### Computed mean nearest-neighbour distance, maximum atomic spin moment and density of states near the Fermi level for films with (001) faces

Each row of the table is one of 13 films with (001) faces. The columns give the mean nearest-neighbour distance, maximum atomic spin moment and density of states near the Fermi level. These are results of PBEsol calculations in VASP.

```json
[
  {"crystal": "CdCu2O3(001)", "crystal structure": "–", "film": "7 Å, Cu at the surface", "mean nearest-neighbour distance (Å)": 2.13, "max. spin moment of an atom (μB)": 0.3, "DOS within 0.2 eV of the Fermi level (states/eV per atom)": 0.83},
  {"crystal": "SrVPbO4(001)", "crystal structure": "–", "film": "13 Å, Pb at the surface", "mean nearest-neighbour distance (Å)": 2.11, "max. spin moment of an atom (μB)": 0.7, "DOS within 0.2 eV of the Fermi level (states/eV per atom)": 0.39},
  {"crystal": "CeTe(001)", "crystal structure": "rock salt", "film": "12.5 Å", "mean nearest-neighbour distance (Å)": 3.09, "max. spin moment of an atom (μB)": 1.0, "DOS within 0.2 eV of the Fermi level (states/eV per atom)": 3.83},
  {"crystal": "CoIr(001)", "crystal structure": "C2/m", "film": "12.9 Å", "mean nearest-neighbour distance (Å)": 2.50, "max. spin moment of an atom (μB)": 1.5, "DOS within 0.2 eV of the Fermi level (states/eV per atom)": 1.48},
  {"crystal": "CoCu2(001)", "crystal structure": "I4/mmm", "film": "22.0 Å", "mean nearest-neighbour distance (Å)": 2.45, "max. spin moment of an atom (μB)": 1.6, "DOS within 0.2 eV of the Fermi level (states/eV per atom)": 0.87},
  {"crystal": "FeB(001)", "crystal structure": "–", "film": "7 Å, B at the surface", "mean nearest-neighbour distance (Å)": 1.93, "max. spin moment of an atom (μB)": 1.7, "DOS within 0.2 eV of the Fermi level (states/eV per atom)": 0.80},
  {"crystal": "FeNi2Ru(001)", "crystal structure": "–", "film": "8 Å, Ru at the surface", "mean nearest-neighbour distance (Å)": 2.40, "max. spin moment of an atom (μB)": 2.6, "DOS within 0.2 eV of the Fermi level (states/eV per atom)": 1.29},
  {"crystal": "FeCo3(001)", "crystal structure": "C2/c", "film": "8.1 Å", "mean nearest-neighbour distance (Å)": 2.41, "max. spin moment of an atom (μB)": 2.7, "DOS within 0.2 eV of the Fermi level (states/eV per atom)": 1.07},
  {"crystal": "Fe2Ni3(001)", "crystal structure": "–", "film": "9 Å, Fe at the surface", "mean nearest-neighbour distance (Å)": 2.45, "max. spin moment of an atom (μB)": 2.7, "DOS within 0.2 eV of the Fermi level (states/eV per atom)": 1.28},
  {"crystal": "Fe4Co(001)", "crystal structure": "I4/mmm", "film": "7.0 Å", "mean nearest-neighbour distance (Å)": 2.41, "max. spin moment of an atom (μB)": 2.9, "DOS within 0.2 eV of the Fermi level (states/eV per atom)": 1.18},
  {"crystal": "Fe2Co4Pd3(001)", "crystal structure": "–", "film": "12 Å, Fe at the surface", "mean nearest-neighbour distance (Å)": 2.48, "max. spin moment of an atom (μB)": 3.0, "DOS within 0.2 eV of the Fermi level (states/eV per atom)": 1.24},
  {"crystal": "MnFe2Se3(001)", "crystal structure": "–", "film": "8 Å, Fe at the surface", "mean nearest-neighbour distance (Å)": 2.50, "max. spin moment of an atom (μB)": 3.8, "DOS within 0.2 eV of the Fermi level (states/eV per atom)": 1.80},
  {"crystal": "Mn3Ni2S5(001)", "crystal structure": "–", "film": "12 Å, Ni at the surface", "mean nearest-neighbour distance (Å)": 2.27, "max. spin moment of an atom (μB)": 3.8, "DOS within 0.2 eV of the Fermi level (states/eV per atom)": 0.60}
]
```

The mean nearest-neighbour distance does not tell us much about the maximum atomic spin moment here. 7 crystals in the table contain iron. Their mean maximum atomic spin moment is 2.8 μB. The mean for the others is 1.5 μB. CoIr(001) (2.50 Å) and Fe2Co4Pd3(001) (2.48 Å) are close in mean nearest-neighbour distance. In maximum atomic spin moment they are far apart, at 1.5 μB and 3.0 μB.